Crystals that contain rhodium: Young's modulus, Poisson's ratio and linear thermal expansion coefficient at 300 K

We report here the Young's modulus, Poisson's ratio and linear thermal expansion coefficient at 300 K of 14 crystals that contain rhodium. Each value comes from a PET-OMAD-S calculation run in UPET 0.3.1.

| crystal | structure | Young's modulus (GPa) | Poisson's ratio | linear thermal expansion at 300 K (×10⁻⁶/K) |
|---|---|---|---|---|
| NaLi2Rh3O6 | C2/m | 150 | 0.30 | 18.6 |
| Sc3Au2Rh | P-3m1 | 113 | 0.34 | 11.8 |
| BeAl2Rh3 | P-3m1 | 255 | 0.28 | 9.4 |
| Mg2AuRh | P4/mmm | 95 | 0.35 | 15.4 |
| Al3RhRu2 | P-3m1 | 277 | 0.27 | 8.5 |
| TaRh3 | Cu3Au type | 382 | 0.26 | 7.2 |
| PdRh | P4/mmm | 270 | 0.32 | 10.6 |
| GaRh | P2_13 | 152 | 0.36 | 11.8 |
| Al4Rh3Ir | Im-3m | 265 | 0.28 | 9.1 |
| NbRhIr2 | P4/mmm | 432 | 0.24 | 6.3 |
| PtRh | P4/mmm | 331 | 0.30 | 8.9 |
| LaRh3B | Pm-3m | 157 | 0.34 | 8.4 |
| CuRh | P4/mmm | 194 | 0.35 | 15.2 |
| TiRh3 | Cu3Au type | 331 | 0.26 | 8.5 |

Among these crystals, GaRh has the highest Poisson's ratio (0.36), while NbRhIr2 has the lowest (0.24). When the crystals are compared pairwise, the one with the higher Young's modulus mostly has the lower Poisson's ratio.

Not every pair follows the rule. For CuRh the Young's modulus is 194 GPa and for NaLi2Rh3O6 it is 150 GPa, yet the Poisson's ratio of CuRh (0.35) is higher than that of NaLi2Rh3O6 (0.30). The same kind of deviation is seen between PdRh and BeAl2Rh3. The Young's modulus of PdRh is higher than that of BeAl2Rh3 (270 GPa and 255 GPa), and yet the Poisson's ratio of PdRh is higher, at 0.32 against 0.28.